# Calculated elastic constant C13, basal-plane thermal expansion coefficient at 300 K and lattice parameter c for crystals of space group P-3m1

This table holds calculated elastic constant C13, basal-plane thermal expansion coefficient at 300 K and lattice parameter c for 16 crystals of space group P-3m1. The calculations used PBEsol and were run in Quantum ESPRESSO 7.5. Mean atomic masses are taken from the formulas and are not calculated results.

| crystal | C13 (GPa) | basal-plane thermal expansion coefficient at 300 K (×10⁻⁶/K) | c (Å) | mean atomic mass (u) |
|---|---|---|---|---|
| CaCd2Sb2 | 26.01 | 13.02 | 7.4758 | 101.7 |
| CaCd2As2 | 30.85 | 12.75 | 7.0827 | 82.9 |
| SrCd2As2 | 29.52 | 12.16 | 7.3416 | 92.5 |
| SrMg2Sb2 | 22.68 | 11.96 | 7.7416 | 76.0 |
| CaZn2As2 | 32.44 | 11.80 | 6.9024 | 64.1 |
| BaMg2Sb2 | 23.00 | 11.76 | 8.0632 | 85.9 |
| BaMg2As2 | 27.40 | 11.68 | 7.6653 | 67.2 |
| AlIn2N3 | 96.40 | 10.85 | 7.7820 | 49.8 |
| SrZn2N2 | 76.57 | 10.63 | 6.1837 | 49.3 |
| La2O3 | 86.58 | 10.45 | 6.0455 | 65.2 |
| Y2O3 | 101.49 | 9.45 | 5.7851 | 45.2 |
| ScIn2N3 | 99.69 | 9.39 | 7.8631 | 52.8 |
| SrAl2Si2 | 30.33 | 8.69 | 7.3197 | 39.6 |
| CaAl2Si2 | 32.26 | 8.64 | 6.9744 | 30.0 |
| Sc2AlN3 | 97.42 | 7.63 | 7.4749 | 26.5 |
| WMoC2 | 225.26 | 5.80 | 5.6951 | 76.0 |

Of the crystals in the table, CaCd2Sb2 has the largest basal-plane thermal expansion coefficient at 300 K, at 13.02 ×10⁻⁶/K, and WMoC2 has the smallest basal-plane thermal expansion coefficient at 300 K, at 5.80 ×10⁻⁶/K. The basal-plane thermal expansion coefficient at 300 K and the mean atomic mass tend to move together in this set: crystals with a larger basal-plane thermal expansion coefficient at 300 K usually have a higher mean atomic mass. An exception to this is SrZn2N2. Its basal-plane thermal expansion coefficient at 300 K (10.63 ×10⁻⁶/K) is larger than that of WMoC2 (5.80 ×10⁻⁶/K), yet its mean atomic mass (49.3 u) is lower than the 76.0 u of WMoC2. For the crystals that contain cadmium, 3 in all, the mean basal-plane thermal expansion coefficient at 300 K comes to 12.64 ×10⁻⁶/K, against 9.90 ×10⁻⁶/K for the remaining ones.